### Calculated elastic constant C44 and shear modulus of crystals of the CsCl type that contain nickel

Table entries give the elastic constant C44 and shear modulus for 6 crystals of the CsCl type that contain nickel. These values come from PBE calculations carried out in VASP. The column of mean atomic masses is derived from the formula, not from the calculations.

```
crystal	C44 (GPa)	mean atomic mass (u)	shear modulus (GPa)
BeNi	136.95	33.85	92
NiB	79.61	34.75	64
AlNi	117.28	42.84	72
MnNi	104.71	56.82	38
GaNi	79.70	64.21	41
InNi	60.01	86.76	39
```

The shear modulus ranges from 38 GPa for MnNi to 92 GPa for BeNi. Crystals with a higher shear modulus tend to have a lower mean atomic mass.

The tendency does not hold for AlNi and NiB. Of the two, AlNi has the higher shear modulus, at 72 GPa compared with 64 GPa. Its mean atomic mass, however, is higher: 42.84 u compared with 34.75 u. The series AlNi 72 GPa, GaNi 41 GPa, InNi 39 GPa shows the shear modulus decreasing steadily as one element moves down its group.